Density of states near the Fermi level, maximum atomic spin moment and mean nearest-neighbour distance for a set of crystals of three elements

Here you find 8 crystals of three elements. For each of them, the density of states near the Fermi level, maximum atomic spin moment and mean nearest-neighbour distance were calculated with PBEsol in VASP, and the table shows the results.

```
crystal   structure  DOS within 0.2 eV of the Fermi level (states/eV per atom)  max. spin moment of an atom (μB)  mean nearest-neighbour distance (Å)
Fe2NiRu        P2/m                                                       1.34                               2.3                               2.5225
Ho2ZnPd      P4/mmm                                                       3.75                               3.5                               3.0073
Al2CoCu         R3m                                                       0.74                               0.9                               2.4650
CoNiRu2          Cm                                                       1.30                               0.9                               2.5154
MnReS4         P2/m                                                       0.36                               0.9                               2.2477
NdAgSn       P6_3mc                                                       2.52                               3.1                               2.9116
Al3CoNi2     P4/mmm                                                       0.49                               0.3                               2.4646
Mn3WSb4        P2/m                                                       0.87                               2.9                               2.6661
```

With 3.5 μB, the maximum atomic spin moment of Ho2ZnPd is the largest in this table. The maximum atomic spin moment of Al3CoNi2, 0.3 μB, is the smallest. The mean nearest-neighbour distance and the maximum atomic spin moment tend to move together in this table, although not every pair of crystals follows the pattern. Not every pair fits. Take Al3CoNi2 (mean nearest-neighbour distance 2.4646 Å, maximum atomic spin moment 0.3 μB) and MnReS4 (mean nearest-neighbour distance 2.2477 Å, maximum atomic spin moment 0.9 μB): Al3CoNi2 has the larger mean nearest-neighbour distance, yet its maximum atomic spin moment is smaller. Averaged over the 3 crystals that contain cobalt, the maximum atomic spin moment comes to 0.7 μB. The other crystals average 2.5 μB.